## Computed band gaps for a set of crystals of space group C2

The following table contains calculated values of band gaps for 11 crystals of space group C2. The calculations were carried out in VASP 6.6.1 with HSE03. The structures were not relaxed in these calculations. They had already been relaxed with r2SCAN. The mean atomic mass is not calculated in the same way as the other columns. It is obtained from the formula alone.

| crystal | band gap (eV) | mean atomic mass (u) |
|---|---|---|
| Si2CO6 | 8.1 | 18.2 |
| Si2GeO6 | 6.5 | 25.0 |
| TiSi2O6 | 5.8 | 22.2 |
| Si2SnO6 | 5.0 | 30.1 |
| Rb2NaTi2AgO6 | 3.7 | 41.1 |
| Hf3Si3N8 | 2.7 | 52.3 |
| Al3Ga3In2As8 | 1.1 | 69.9 |
| TiSn3Se2S6 | 0.8 | 62.9 |
| Mo3Si4Ge2 | 0.3 | 60.6 |
| Mo3SiGe5 | 0.2 | 75.5 |
| Hf3Si3As8 | 0.0 | 87.1 |

When the crystals are compared in pairs, the one with the higher mean atomic mass usually has the smaller band gap. An exception to this tendency is formed by Al3Ga3In2As8 and Mo3Si4Ge2. The mean atomic mass of Al3Ga3In2As8 is higher (69.9 u against 60.6 u), yet its band gap (1.1 eV) is larger than that of Mo3Si4Ge2 (0.3 eV). For Si2CO6, the band gap is largest in the table, at 8.1 eV. For Hf3Si3As8, it is smallest, at 0.0 eV. If only the 5 crystals that contain oxygen are considered, a mean band gap of 5.8 eV is obtained, compared with 0.9 eV for the remaining crystals. Whether all of these crystals can be made is not shown by calculations of this kind, and some of them exist only on paper.